**Calculated minimum direct gap, electron affinity and ionisation energy of films that contain strontium**

This table collects calculated minimum direct gap, electron affinity and ionisation energy for 7 films that contain strontium, obtained with PBE in Quantum ESPRESSO. The structures were not relaxed with the method used here but with PBEsol.

```json
[
  {"crystal": "Sr2MgH6(10-10)", "crystal structure": "–", "film": "9 Å, H at the surface", "minimum direct gap (eV)": 1.57, "electron affinity (eV)": 1.262, "ionisation energy (eV)": 2.835},
  {"crystal": "SrTe(110)", "crystal structure": "rock salt", "film": "18.7 Å", "minimum direct gap (eV)": 1.48, "electron affinity (eV)": 2.700, "ionisation energy (eV)": 4.144},
  {"crystal": "Sr4H7Br(001)", "crystal structure": "–", "film": "14 Å, Br at the surface", "minimum direct gap (eV)": 3.50, "electron affinity (eV)": 2.625, "ionisation energy (eV)": 5.905},
  {"crystal": "Sr4H7F(001)", "crystal structure": "–", "film": "14 Å, F at the surface", "minimum direct gap (eV)": 2.97, "electron affinity (eV)": 1.167, "ionisation energy (eV)": 4.134},
  {"crystal": "SrH2(001)", "crystal structure": "–", "film": "14 Å, H at the surface", "minimum direct gap (eV)": 2.99, "electron affinity (eV)": 1.209, "ionisation energy (eV)": 4.199},
  {"crystal": "SrF2(111)", "crystal structure": "fluorite", "film": "16.6 Å", "minimum direct gap (eV)": 6.55, "electron affinity (eV)": 1.251, "ionisation energy (eV)": 7.727},
  {"crystal": "SrZrO3(100)", "crystal structure": "Pnma", "film": "11.6 Å", "minimum direct gap (eV)": 3.67, "electron affinity (eV)": 2.191, "ionisation energy (eV)": 5.861}
]
```

Crystals with a higher ionisation energy tend to have a larger minimum direct gap. The tendency does not hold for SrTe(110) and Sr2MgH6(10-10). Although SrTe(110) has a higher ionisation energy, 4.144 eV against 2.835 eV, its minimum direct gap of 1.48 eV is smaller than the 1.57 eV of Sr2MgH6(10-10). The largest minimum direct gap in the table belongs to SrF2(111), at 6.55 eV, and the smallest to SrTe(110), at 1.48 eV.